### Computed maximum gap near the Fermi level and maximum atomic spin moment for point defects in crystals that contain silver

Listed below are the maximum gap near the Fermi level and maximum atomic spin moment of 7 point defects in crystals that contain silver, as calculated with PBEsol in SIESTA.

```
crystal    crystal structure                                                                      defect  max. gap near the Fermi level (eV)  max. spin moment of an atom (μB)
CrAgS2                   R3m  S-on-Ag antisite, −2% biaxial strain in the (0001) plane, cell of 28 atoms                                0.51                             2.868
Cs2YAgBr6              Fm-3m                                            H interstitial, cell of 31 atoms                                2.08                             0.644
Cu3AgI4                P-43m                                                  Cd-doped, cell of 32 atoms                                0.97                             0.409
LuAgO2                  R-3m                                                  Pb-doped, cell of 28 atoms                                1.66                             0.358
TaAgO3                  R-3c                                                Ta vacancy, cell of 39 atoms                                1.39                             0.313
Li4AgF5                 C2/m                                  Li vacancy (5-fold site), cell of 29 atoms                                3.07                             0.199
AlGaAg2O4              P-3m1                                                  Zn-doped, cell of 32 atoms                                0.88                             0.086
```

The largest maximum atomic spin moment in the table is found for the S-on-Ag antisite in CrAgS2 (2.868 μB), and the smallest maximum atomic spin moment for Zn-doped AlGaAg2O4 (0.086 μB). Within this set, the maximum atomic spin moment cannot be inferred from the maximum gap near the Fermi level, as no clear trend connects the two.